**Computed formation energy, density and minimum optical phonon frequency of selected crystals of space group I4/mmm**

Calculations with rev-vdW-DF2 in CP2K supplied the formation energy, density and minimum optical phonon frequency shown below for 10 crystals of space group I4/mmm. The mean atomic mass requires no calculation beyond the formula itself.

```
crystal,mean atomic mass (u),formation energy (eV/atom),density (g/cm³),min. optical phonon at Γ (cm⁻¹)
Cs2BaSnBr2Cl4,82.3,-1.96,3.30,-58.08
Cs2GeSnBr2Cl4,75.9,-1.54,3.69,-70.82
Cs2CdSnBr2Cl4,79.9,-1.61,3.90,-37.55
Sn5Te4Se,118.3,-0.36,6.03,-62.53
Cd5Te4Se,115.1,-0.39,6.88,25.81
Hg5Te4Se,159.2,-0.12,9.35,20.58
V2W,95.2,-0.05,11.24,204.94
Pt2Mo,162.0,-0.22,17.25,92.26
TaPt2,190.4,-0.78,19.49,110.34
Pt2W,191.3,-0.23,20.35,73.19
```

At one end of the range stands V2W, with a minimum optical phonon frequency of 204.94 cm⁻¹. At the other stands Cs2GeSnBr2Cl4, with -70.82 cm⁻¹. A higher minimum optical phonon frequency generally goes with a higher density in this table, with some exceptions. Compared with Pt2W, V2W has the higher minimum optical phonon frequency (204.94 cm⁻¹ against 73.19 cm⁻¹) and yet the lower density (11.24 g/cm³ against 20.35 g/cm³). Crystals that contain tin, 4 in number, show a mean minimum optical phonon frequency of -57.24 cm⁻¹, compared with 87.85 cm⁻¹ for the rest.

Imaginary frequencies appear in the phonon table as negative values. Any such value means that the structure is unstable in its present form. These calculations say nothing about whether each crystal can be prepared, and some of them exist only on paper.